## Table of densities of states near the Fermi level for crystals of four elements

The table below lists the densities of states near the Fermi level of 13 crystals of four elements, calculated with WC in FLEUR. Structural relaxation had been done earlier, with LDA. The mean atomic mass is not a result of the calculations but follows directly from the formula.

```
crystal             DOS within 0.2 eV of the Fermi level (states/eV per atom)  mean atomic mass (u)
La2TiMnO6 (Fm-3m)                                                       0.285                 47.66
NbCrMo2N4 (P-3m1)                                                       0.429                 49.10
Ti3Co3Si2Ge (P-6)                                                       0.750                 49.91
La2MnRuO6 (Fm-3m)                                                       0.273                 52.98
CrWMo2N4 (P-3m1)                                                        0.463                 60.47
NiPdSiGe (Pm)                                                           0.257                 66.46
Hf3V2CN4 (R-3m)                                                         0.456                 70.54
ZrTa3AlC5 (R3m)                                                         0.222                 72.11
Nb2W3C2N3 (Pm)                                                          0.178                 80.34
TaMnAlRu (F-43m)                                                        0.851                 90.98
Hf4AlGeC2 (P-6m2)                                                       0.353                104.70
Ba6PtSnO2 (P4/mmm)                                                      0.567                116.98
Hf4CdSnC2 (P-6m2)                                                       0.344                121.14
```

Among these crystals, TaMnAlRu has the highest density of states near the Fermi level, at 0.851 states/eV per atom, and Nb2W3C2N3 the lowest, at 0.178 states/eV per atom. The density of states near the Fermi level does not follow the mean atomic mass in any clear way here. A similar mean atomic mass does not mean a similar density of states near the Fermi level here: NbCrMo2N4 and Ti3Co3Si2Ge have mean atomic masses of 49.10 u and 49.91 u, but densities of states near the Fermi level of 0.429 states/eV per atom and 0.750 states/eV per atom.